Calculated work function and density of states near the Fermi level of films that contain silicon

The values in the table are the work function and density of states near the Fermi level of 17 films that contain silicon, each calculated with PBE in SIESTA. All crystal structures had been relaxed beforehand using PBEsol.

```
crystal           crystal structure                     film  work function (eV)  DOS within 0.2 eV of the Fermi level (states/eV per atom)
NdRh2Si2(100)                I4/mmm                    8.0 Å               3.783                                                      0.531
Ru2Si(001)                     Pnma                   14.8 Å               4.477                                                      0.830
Ti2CoPtSi2(010)              P2_1/m                    7.4 Å               4.311                                                      0.926
CoNiSi4(101)                 P4/mmm                    9.2 Å               4.942                                                      0.228
Ni4SiGe(010)                      –  10 Å, Ge at the surface               4.302                                                      0.625
TiCoSi(010)                    Pnma                    3.7 Å               4.133                                                      0.872
CoPdSiGe(100)                  P2_1                    4.7 Å               4.583                                                      0.560
Si2GeSnC2(11-20)               P3m1                    7.0 Å               4.560                                                      0.413
Ni6SiSe2(100)                  I4mm                    5.3 Å               4.483                                                      0.951
Y2Sc2Si3(11-20)               P-6m2                    7.1 Å               3.353                                                      0.867
TaSiC2(11-20)                   R3m                    8.0 Å               3.875                                                      0.230
VCo2NiSi2(010)               P2_1/m                    7.1 Å               4.543                                                      0.806
HfTiSi2Ge2(110)                F222                    4.3 Å               4.345                                                      0.635
Co2Pd4Si3(010)                 Amm2                    5.2 Å               4.582                                                      0.707
Si3C(11-20)                    P3m1                    5.0 Å               5.026                                                      0.461
ScVSi2Ge2(010)                 Amm2                    7.3 Å               4.153                                                      0.771
Ba3Al2Si2(010)                 Immm                   10.0 Å               1.163                                                      0.591
```

At one end of the range was Si3C(11-20), with a work function of 5.026 eV. At the other was Ba3Al2Si2(010), with 1.163 eV. The work functions did not follow the densities of states near the Fermi level in any evident way.